**Minimum direct gaps of crystals that contain cadmium**

The minimum direct gaps shown for these 11 crystals that contain cadmium are calculated values, obtained with r2SCAN in VASP 6.6.1. Before these calculations, the crystal structures were relaxed with PBE. No calculation is behind the mean atomic mass. The formula of each crystal determines it.

```
crystal            mean atomic mass (u)  minimum direct gap (eV)
HgCdTe2 (P-4m2)                   142.1                     0.18
Cd5Te2Se2S (R3m)                  100.7                     0.47
BaCd2As2 (P-3m1)                  102.4                     0.66
Cd5Te4S (R3m)                     110.5                     0.68
CdHgTeS (P2)                      118.2                     0.68
Cd2SeS (R3m)                       84.0                     1.00
CdSnO3 (Pnma)                      55.8                     1.21
Zn3CdTe4 (P3m1)                   102.4                     1.34
Al2GaInCd2O8 (Pm)                  42.2                     1.45
CdPbS2 (R3m)                       95.9                     1.71
CdAl2O4 (spinel)                   32.9                     3.24
```

A larger minimum direct gap generally goes with a lower mean atomic mass here, although individual crystals may not follow it. Cd5Te4S and Cd5Te2Se2S do not fit the pattern. The minimum direct gap of Cd5Te4S, 0.68 eV, is larger than that of Cd5Te2Se2S, 0.47 eV, but its mean atomic mass is higher: 110.5 u versus 100.7 u. Splitting the table helps: the 3 entries that contain oxygen average 1.97 eV in minimum direct gap, the remaining ones 0.84 eV. Of all the crystals listed, CdAl2O4 has the largest minimum direct gap (3.24 eV) and HgCdTe2 the smallest minimum direct gap (0.18 eV).